Band gaps of crystals of space group I4_1/a from calculation

The following table reports calculated band gaps for 10 crystals of space group I4_1/a, obtained with LAK in VASP. The geometries underlying these results were relaxed with r2SCAN in a preceding step. The column for the mean atomic mass contains values derived from the chemical formulae, not from the calculations.

```
crystal,mean atomic mass (u),band gap (eV)
ZrGeO4,37.98,4.783
CaMoO4,33.34,3.850
Li4HN,7.13,2.616
NbO2,41.63,0.734
KTcO4,33.35,3.741
TiV2H4,21.97,0.000
ZnMoO4,37.55,2.204
KTcS4,44.06,0.764
YAsO4,37.97,5.091
KTcSe4,75.33,0.189
```

The largest band gap in the table belongs to YAsO4 (5.091 eV) and the smallest band gap to TiV2H4 (0.000 eV). The band gap and the mean atomic mass vary largely independently of one another in the present data. A mean band gap of 3.401 eV is found for the 6 crystals that contain oxygen, and one of 0.892 eV for all others.